Calculated density of states near the Fermi level, formation energy and Fermi velocity of crystals of space group P-6m2 that contain carbon

We compute the density of states near the Fermi level, formation energy and Fermi velocity of 11 crystals of space group P-6m2 that contain carbon with r2SCAN, using the unnamed code, and collect the results in the table below.

```
crystal  DOS within 0.2 eV of the Fermi level (states/eV per atom)  formation energy (eV/atom)  mean Fermi velocity (×10⁵ m/s)
WMoC2                                                        0.165                       -0.22                             5.5
AlMoC2                                                       0.223                        0.08                             8.0
AlWC2                                                        0.226                        0.08                             8.3
W2SiC                                                        0.290                        0.02                             5.1
Ti2CN                                                        0.350                       -1.37                             4.6
ZrVC2                                                        0.354                       -0.47                             4.2
Nb2SiC                                                       0.391                       -0.36                             3.1
TaMoCN                                                       0.458                       -0.42                             5.1
V2CN                                                         0.548                       -0.87                             4.2
NbCrC2                                                       0.551                       -0.01                             3.2
Mo2AlC                                                       0.566                       -0.11                             3.7
```

A higher density of states near the Fermi level mostly goes with a lower Fermi velocity in this set. Compared with WMoC2, AlWC2 has a higher density of states near the Fermi level (0.226 states/eV per atom against 0.165 states/eV per atom), yet a higher Fermi velocity (8.3 ×10⁵ m/s against 5.5 ×10⁵ m/s), contrary to the trend. Averaged over the 3 crystals that contain aluminium, the Fermi velocity is 6.7 ×10⁵ m/s. The other crystals give a mean of 4.4 ×10⁵ m/s. The Fermi velocity ranges from 3.1 ×10⁵ m/s for Nb2SiC to 8.3 ×10⁵ m/s for AlWC2.